The table lists the effective hole mass, minimum direct gap and effective electron mass of 7 crystals of four elements. The values were calculated with WC in SIESTA. The geometries come from an earlier relaxation with LDA. The mean atomic mass depends only on the formula. The calculations do not affect it.

| crystal | hole mass (mₑ) | minimum direct gap (eV) | electron mass (mₑ) | mean atomic mass (u) |
|---|---|---|---|---|
| Cs2In2Br3F3 (R3m) | 1.26 | 2.84 | 0.588 | 79.2 |
| Cs2Tl2Br3F3 (R3m) | 1.32 | 2.00 | 0.486 | 97.1 |
| MgZn3CdS5 (R3m) | 0.55 | 1.92 | 0.177 | 49.3 |
| Zn3Cd2Se2S3 (R3m) | 0.34 | 1.37 | 0.130 | 67.5 |
| AlGa2InS6 (R3) | 0.60 | 1.30 | 0.121 | 47.4 |
| LuAlGa2S6 (R3) | 1.05 | 1.18 | 0.374 | 53.4 |
| ScAlGa2S6 (R3) | 0.96 | 1.09 | 0.375 | 40.4 |

The minimum direct gap ranges from 1.09 eV for ScAlGa2S6 to 2.84 eV for Cs2In2Br3F3. The mean atomic mass and the minimum direct gap tend to rise together. A higher mean atomic mass usually goes with a larger minimum direct gap. Cs2Tl2Br3F3 and Cs2In2Br3F3 are an exception. Cs2Tl2Br3F3 has the higher mean atomic mass (97.1 u against 79.2 u). Yet its minimum direct gap is smaller, at 2.00 eV against 2.84 eV. The mean minimum direct gap is 1.19 eV for the 3 crystals that contain gallium. It is 2.03 eV for the rest.